Here are the mean nearest-neighbour distance and surface energy of 10 films with (11-20) faces that contain nitrogen. None of these values is taken from experiment: each comes from my own PET-MAD-S 1.6 calculation in UPET.

```
crystal           crystal structure    film  mean nearest-neighbour distance (Å)  surface energy (J/m²)
Hf4CN3(11-20)                  R-3m   6.4 Å                                2.151                  3.125
B2PN(11-20)                     R3m  10.2 Å                                1.643                  0.486
ZrZnN2(11-20)                  P3m1   8.2 Å                                1.965                  1.647
HfTaNb2N4(11-20)               P3m1   7.5 Å                                2.123                  2.717
ZnSiN2(11-20)                  P3m1   7.7 Å                                1.757                  1.223
AlIn3N4(11-20)                 P3m1   5.1 Å                                1.991                  1.543
AlN(11-20)                 P6_3/mmc   8.3 Å                                1.882                  2.266
NbN(11-20)                  WC type   8.8 Å                                2.155                  3.312
ZnGeN2(11-20)                   R3m   8.0 Å                                1.842                  1.377
Ga2AsN(11-20)                  P3m1   7.1 Å                                2.028                  0.135
```

The surface energy ranges from 0.135 J/m² for Ga2AsN(11-20) up to 3.312 J/m² for NbN(11-20). Crystals with a larger mean nearest-neighbour distance mostly have a higher surface energy as well. I note an exception in Ga2AsN(11-20) and AlN(11-20): Ga2AsN(11-20) has the larger mean nearest-neighbour distance (2.028 Å, against 1.882 Å for AlN(11-20)), while its surface energy of 0.135 J/m² is lower than the 2.266 J/m² of AlN(11-20).